Band gap, formation energy and density of states near the Fermi level of crystals that contain scandium: calculated values

The table lists the band gap, formation energy and density of states near the Fermi level of 10 crystals that contain scandium, which I calculated with PBE in GPAW. Measured band gaps are usually larger than those calculated with PBE. Whether every crystal here can be made is not something these calculations show. Some of them exist only on paper.

| crystal | structure | band gap (eV) | formation energy (eV/atom) | DOS within 0.2 eV of the Fermi level (states/eV per atom) |
|---|---|---|---|---|
| Sc2AlP3 | Immm | 0.000 | -1.058 | 0.1 |
| ScCo2 | cubic Laves | 0.000 | -0.360 | 1.1 |
| Sc2AlP3 | P-6m2 | 0.000 | -0.990 | 0.2 |
| Y4MgScRu2 | R-3m | 0.000 | -0.090 | 1.0 |
| ScVIr6B | F-43m | 0.000 | -0.553 | 0.5 |
| Li2ScNbRh4 | R-3m | 0.000 | -0.545 | 0.5 |
| ScP2 | P6/mmm | 0.000 | -0.518 | 0.5 |
| Li2ScTaRh4 | R-3m | 0.000 | -0.588 | 0.5 |
| ScRh5 | P6/mmm | 0.000 | -0.177 | 1.3 |
| ScTaMo4 | F-43m | 0.000 | -0.032 | 0.5 |

The highest formation energy I found is that of ScTaMo4 (-0.032 eV/atom). The lowest formation energy is that of Sc2AlP3 (Immm) (-1.058 eV/atom). Broadly, the density of states near the Fermi level rises with the formation energy across the table, though not in every case. One exception is ScTaMo4: its formation energy is higher than that of ScCo2 (-0.032 eV/atom against -0.360 eV/atom), yet its density of states near the Fermi level is lower (0.5 states/eV per atom against 1.1 states/eV per atom). The mean formation energy is -0.855 eV/atom for the 3 crystals that contain phosphorus and -0.335 eV/atom for the remaining ones.